## The electron affinity, in-plane Young's modulus, mean nearest-neighbour distance and minimum direct gap of sheets that contain sulfur

The table below lists the electron affinity, in-plane Young's modulus, mean nearest-neighbour distance and minimum direct gap of 7 sheets that contain sulfur, all of which were calculated with r2SCAN in the unnamed plane-wave code.

| crystal | electron affinity (eV) | in-plane Young's modulus (N/m) | mean nearest-neighbour distance (Å) | minimum direct gap (eV) |
|---|---|---|---|---|
| Zr3SnS8 | 6.5 | 68.6 | 2.573 | 0.4 |
| Hf3SnS8 | 6.4 | 74.5 | 2.555 | 0.5 |
| HfTiS4 | 5.7 | 84.8 | 2.461 | 0.7 |
| HfTeS | 4.6 | 66.8 | 2.663 | 0.9 |
| MoS2 | 4.4 | 131.7 | 2.406 | 1.8 |
| ZnGa2S4 | 3.8 | 127.2 | 2.277 | 1.8 |
| WS2 | 4.0 | 148.1 | 2.410 | 1.9 |

The electron affinity ranges from 3.8 eV for ZnGa2S4 up to 6.5 eV for Zr3SnS8. In most cases, the crystals whose minimum direct gap is larger are those whose electron affinity is smaller. The comparison between WS2 and ZnGa2S4 runs the other way. Although the minimum direct gap of WS2 is larger, at 1.9 eV against 1.8 eV, its electron affinity is larger, at 4.0 eV against 3.8 eV.